Computed densities of states near the Fermi level for crystals that contain silver

We ran SCAN calculations in VASP 6.6.1 for 9 crystals that contain silver. The table shows the resulting densities of states near the Fermi level. All crystal structures had been relaxed with r2SCAN before these calculations. The mean atomic mass was not computed. It is taken from each formula.

```json
[
  {"crystal": "In3Ag3Bi2", "structure": "Pm", "mean atomic mass (u)": 135.8, "DOS within 0.2 eV of the Fermi level (states/eV per atom)": 0.37},
  {"crystal": "InAg", "structure": "P4mm", "mean atomic mass (u)": 111.3, "DOS within 0.2 eV of the Fermi level (states/eV per atom)": 0.37},
  {"crystal": "Ag3Sn", "structure": "Pmmn", "mean atomic mass (u)": 110.6, "DOS within 0.2 eV of the Fermi level (states/eV per atom)": 0.26},
  {"crystal": "AlCuAgPt", "structure": "Pmmm", "mean atomic mass (u)": 98.4, "DOS within 0.2 eV of the Fermi level (states/eV per atom)": 0.33},
  {"crystal": "CuAg2", "structure": "I4/mcm", "mean atomic mass (u)": 93.1, "DOS within 0.2 eV of the Fermi level (states/eV per atom)": 0.29},
  {"crystal": "Cu2AgSn", "structure": "Pm", "mean atomic mass (u)": 88.4, "DOS within 0.2 eV of the Fermi level (states/eV per atom)": 0.23},
  {"crystal": "Ag2SnPbS4", "structure": "C2/m", "mean atomic mass (u)": 83.7, "DOS within 0.2 eV of the Fermi level (states/eV per atom)": 0.20},
  {"crystal": "AlAg", "structure": "P2/m", "mean atomic mass (u)": 67.4, "DOS within 0.2 eV of the Fermi level (states/eV per atom)": 0.32},
  {"crystal": "VTlAgF6", "structure": "F-43m", "mean atomic mass (u)": 53.0, "DOS within 0.2 eV of the Fermi level (states/eV per atom)": 0.92}
]
```

There is no clear trend between mean atomic mass and density of states near the Fermi level among these crystals. The mean density of states near the Fermi level is 0.23 states/eV per atom for the 3 crystals that contain tin and 0.43 states/eV per atom for the rest. Of all crystals here, VTlAgF6 has the highest density of states near the Fermi level (0.92 states/eV per atom) and Ag2SnPbS4 the lowest density of states near the Fermi level (0.20 states/eV per atom).